# The surface energy and mean nearest-neighbour distance of films with (111) faces from calculation

For each of 13 films with (111) faces, the table gives the surface energy and mean nearest-neighbour distance as calculated with MACE-MPA-0 in MACE.

| crystal | crystal structure | film | surface energy (J/m²) | mean nearest-neighbour distance (Å) |
|---|---|---|---|---|
| NbCo3(111) | Cu3Au type | 4.1 Å | 2.2 | 2.47 |
| Ru(111) | fcc | 4.4 Å | 2.1 | 2.58 |
| NbRu3(111) | Cu3Au type | 6.7 Å | 2.3 | 2.71 |
| MnBe3(111) | Cu3Au type | 9.3 Å | 2.2 | 2.20 |
| LiAl3(111) | Cu3Au type | 4.6 Å | 0.6 | 2.82 |
| Ni2Si(111) | antifluorite | 12.1 Å | 1.4 | 2.27 |
| Cu2O(111) | Pn-3m | 12.2 Å | 0.8 | 1.86 |
| Ta(111) | bcc | 9.6 Å | 2.7 | 2.75 |
| Pd(111) | fcc | 4.5 Å | 1.3 | 2.80 |
| Li3As(111) | Cu3Au type | 9.1 Å | 0.4 | 2.71 |
| Cu3Au(111) | Cu3Au type | 4.4 Å | 1.0 | 2.59 |
| TiPd3(111) | Cu3Au type | 6.7 Å | 1.6 | 2.73 |
| GaFe3(111) | Cu3Au type | 6.2 Å | 1.7 | 2.54 |

The highest surface energy in the table belongs to Ta(111) (2.7 J/m²), the lowest to Li3As(111) (0.4 J/m²). The surface energy does not follow the mean nearest-neighbour distance in any clear way here. Although Ru(111) and Cu3Au(111) match closely in mean nearest-neighbour distance (2.58 Å against 2.59 Å), their surface energy is clearly different (2.1 J/m² against 1.0 J/m²).